The table below gives the band gap and mean nearest-neighbour distance of 7 crystals of space group P-43m that contain nitrogen, calculated with rev-vdW-DF2 in CP2K 2026.2.

\begin{tabular}{lrr}
\hline
crystal & band gap (eV) & mean nearest-neighbour distance (Å) \\
\hline
In4Sb3N & 0.000 & 2.5049 \\
Al4Sb3N & 0.000 & 2.2688 \\
B4As3N & 0.195 & 1.8523 \\
Al3BN4 & 3.426 & 1.7477 \\
InB3N4 & 3.433 & 1.7202 \\
B4AsN3 & 0.733 & 1.6968 \\
AlB3N4 & 3.699 & 1.6446 \\
\hline
\end{tabular}

A larger band gap usually goes with a smaller mean nearest-neighbour distance in this table. This is a tendency, and it has exceptions. A counterexample is Al3BN4, which has a larger band gap than B4AsN3 (3.426 eV against 0.733 eV) and still a mean nearest-neighbour distance that is larger (1.7477 Å against 1.6968 Å). If we sort the table by mean nearest-neighbour distance, In4Sb3N comes out on top with 2.5049 Å and AlB3N4 at the bottom with 1.6446 Å.